# Log entry: minimum direct gaps of crystals of space group Cm that contain selenium

This entry collects minimum direct gaps of 16 crystals of space group Cm that contain selenium. We calculated everything with r2SCAN, using VASP 6.6.1. Before these calculations, all structures had been relaxed with PBE+D3(BJ). The mean atomic mass doesn't depend on the calculations at all. It follows from the formula.

```
crystal       minimum direct gap (eV)  mean atomic mass (u)
Bi2Te2Se                         0.45                   150
Bi3SbTe5Se                       0.33                   147
BiSbTe2Se                        0.17                   133
BiSbSe3                          0.46                   114
Sc2Bi2Te3Se3                     0.63                   113
In6Te3Se2S                       0.41                   105
GaInTeSe                         0.50                    98
W5Se4S6                          1.78                    95
W2SeS3                           1.67                    90
In3Se2S                          0.85                    89
W3MoSe3S5                        1.47                    87
ZrHf2Se3S3                       0.97                    87
W3MoSe2S6                        1.51                    83
Sn3Se4S2                         0.96                    82
WMoSeS3                          1.65                    76
Mo4SeS7                          1.53                    57
```

The minimum direct gap runs from 0.17 eV for BiSbTe2Se up to 1.78 eV for W5Se4S6. There is a general tendency for a larger minimum direct gap to come with a lower mean atomic mass. W5Se4S6 and Sn3Se4S2 don't fit this. The minimum direct gap of W5Se4S6 is larger (1.78 eV vs. 0.96 eV), but its mean atomic mass of 95 u is higher than the 82 u of Sn3Se4S2.